This table holds calculated maximum zone-centre phonon frequency without LO shift, static permittivity and refractive index for 10 crystals of space group P2_1/c. The method was PBEsol, and the program was VASP.

```
crystal  max. phonon at Γ, no LO shift (cm⁻¹)  static relative permittivity  long-wavelength refractive index
TiGeO4                                 794.78                           198                               2.5
ZrHfO4                                 784.45                            31                               2.2
TiO2                                   778.27                            28                               2.8
ZrO2                                   738.05                            20                               2.3
HfSnO4                                 766.65                            18                               2.1
SnSiO4                                 819.41                            15                               2.0
ZnGeN2                                 765.35                            10                               2.4
CaMgO4                                 896.47                            10                               1.8
NaCO2                                 1642.27                             6                               1.5
LiBO2                                 1461.21                             5                               1.6
```

Broadly, refractive index rises with static permittivity. An exception is HfSnO4. Its static permittivity, 18, is higher than that of ZnGeN2, 10, but its refractive index, 2.1, is lower than the 2.4 of ZnGeN2. The highest static permittivity is that of TiGeO4, at 198, and the lowest is that of LiBO2, at 5.